The table lists 7 crystals of space group Pna2_1 with their mean nearest-neighbour distance and lattice parameter b. All values were calculated with r2SCAN in GPAW 26.7.0.

\begin{tabular}{lrr}
\hline
crystal & mean nearest-neighbour distance (Å) & b (Å) \\
\hline
VWC & 2.033 & 5.94 \\
TiWC & 2.101 & 6.03 \\
WMoC & 2.094 & 6.07 \\
ZnSiN2 & 1.814 & 6.25 \\
LiGaSe2 & 2.443 & 8.30 \\
LiAlSe2 & 2.430 & 8.31 \\
LiInSe2 & 2.567 & 8.49 \\
\hline
\end{tabular}

Here lattice parameter b and mean nearest-neighbour distance mostly rise together. A larger lattice parameter b usually comes with a larger mean nearest-neighbour distance. ZnSiN2 and TiWC break the pattern. With 6.25 Å against 6.03 Å, ZnSiN2 has the larger lattice parameter b. Its mean nearest-neighbour distance of 1.814 Å is smaller than the 2.101 Å of TiWC. The largest mean nearest-neighbour distance belongs to LiInSe2, with 2.567 Å. The smallest mean nearest-neighbour distance belongs to ZnSiN2, with 1.814 Å. Going down a group gives a clean trend here: LiAlSe2 2.430 Å, LiGaSe2 2.443 Å, LiInSe2 2.567 Å. The mean nearest-neighbour distance increases each time.